Calculated minimum direct gap and electron affinity of films that contain oxygen

The table below lists the minimum direct gap and electron affinity of 7 films that contain oxygen, calculated at the r2SCAN level with VASP. Relaxed structures from PBE served as the starting point for these calculations.

```
crystal       crystal structure    film  minimum direct gap (eV)  electron affinity (eV)
Cs2O(11-20)                R-3m  10.6 Å                    0.820                    1.22
Lu2O3(10-11)              P-3m1  10.9 Å                    0.210                    1.77
ZrHfO4(010)                Pmmn   7.2 Å                    4.115                    2.19
MgZnO2(110)              P4/mmm   8.6 Å                    3.109                    3.01
LaVO4(100)             I4_1/amd   3.8 Å                    3.913                    3.33
CaV2O6(110)                C2/m  10.4 Å                    2.796                    4.85
GeSnO4(100)              Pmn2_1   9.3 Å                    0.781                    6.25
```

The minimum direct gap shows no clear dependence on the electron affinity in these results. The largest minimum direct gap belongs to ZrHfO4(010) (4.115 eV) and the smallest to Lu2O3(10-11) (0.210 eV).